Crystals that contain cadmium: calculated elastic constant C12, mean nearest-neighbour distance and elastic constant C44

The table that follows reports the elastic constant C12, mean nearest-neighbour distance and elastic constant C44 of 13 crystals that contain cadmium, each calculated with SevenNet-0 in SevenNet.

| crystal | structure | C12 (GPa) | mean nearest-neighbour distance (Å) | C44 (GPa) |
|---|---|---|---|---|
| Ba4MgCdSn2 | R-3m | 15.6 | 3.651 | 6.1 |
| Cd2TeSe | P3m1 | 30.9 | 2.738 | 9.3 |
| Li2CdSn | Heusler | 34.6 | 2.921 | 20.0 |
| MgZnCd2Se4 | R3m | 35.4 | 2.581 | 14.2 |
| Cd5HgSe2S4 | P3m1 | 41.1 | 2.595 | 12.1 |
| Cd6SeS5 | P3m1 | 42.8 | 2.581 | 10.5 |
| CdS | zinc blende | 47.7 | 2.573 | 17.9 |
| Mg2CdAg | Heusler | 49.7 | 2.957 | 17.3 |
| Cd4SiSnO8 | F-43m | 103.3 | 1.966 | 35.6 |
| AlInCdO4 | R3m | 110.0 | 2.018 | 24.6 |
| Cd2Co6CN | P4/mmm | 115.3 | 2.045 | 54.4 |
| CdSnO3 | R32 | 136.3 | 2.141 | 46.0 |
| In2CdSnO6 | P-6m2 | 152.8 | 2.096 | 40.3 |

Of all the entries, In2CdSnO6 reaches the highest elastic constant C12, 152.8 GPa, whereas Ba4MgCdSn2 shows the lowest, 15.6 GPa. In general, the elastic constant C12 is higher where the elastic constant C44 is higher, although the trend is not strict.

An exception is Li2CdSn: its elastic constant C44 is higher than that of Cd6SeS5 (20.0 GPa against 10.5 GPa), yet its elastic constant C12 is lower (34.6 GPa against 42.8 GPa). The same kind of exception also appears for Cd2Co6CN and In2CdSnO6, where the higher elastic constant C44 belongs to Cd2Co6CN (54.4 GPa against 40.3 GPa) and yet the elastic constant C12 of Cd2Co6CN is lower, at 115.3 GPa compared with 152.8 GPa for In2CdSnO6. Of the entries, 4 crystals contain oxygen, and their mean elastic constant C12 is 125.6 GPa, whereas the remaining crystals average 45.9 GPa.